**Status of the lattice parameter a, shear modulus and elastic constant C11 calculations for crystals of space group F-43m that contain fluorine**

Below are the lattice parameter a, shear modulus and elastic constant C11 for 12 crystals of space group F-43m that contain fluorine. I obtained every value from PBE calculations run in VASP.

```
crystal,a (Å),shear modulus (GPa),C11 (GPa)
Sc2ZnN2F2,9.0873,37.2,130.3
MgSc4ZnN4F4,9.0631,41.6,136.2
CsRbGeF6,8.9871,6.1,23.5
KAgSnF6,8.8836,8.1,57.0
CsRbSiF6,8.8656,6.8,26.4
KAgGeF6,8.5665,9.6,58.9
NaTiTlF6,8.5238,13.4,52.9
RbNaTiF6,8.5084,15.5,53.9
KNaTiF6,8.3997,16.5,64.2
Li4FeF7,8.3970,16.9,66.9
KAgSiF6,8.3766,9.8,57.6
KNaGeF6,8.2890,17.3,62.9
```

Of the crystals in the table, MgSc4ZnN4F4 has the highest shear modulus (41.6 GPa) and CsRbGeF6 the lowest shear modulus (6.1 GPa). Broadly, a crystal with a higher shear modulus also has a higher elastic constant C11 in these results. I note an exception in RbNaTiF6 compared with KAgGeF6: its shear modulus is higher (15.5 GPa versus 9.6 GPa), while its elastic constant C11 is lower (53.9 GPa versus 58.9 GPa). For the 3 entries that contain silver, I get a mean shear modulus of 9.2 GPa. The other crystals give a mean of 19.0 GPa. I should add that these calculations say nothing about whether every one of these crystals can be made. Some exist only on paper.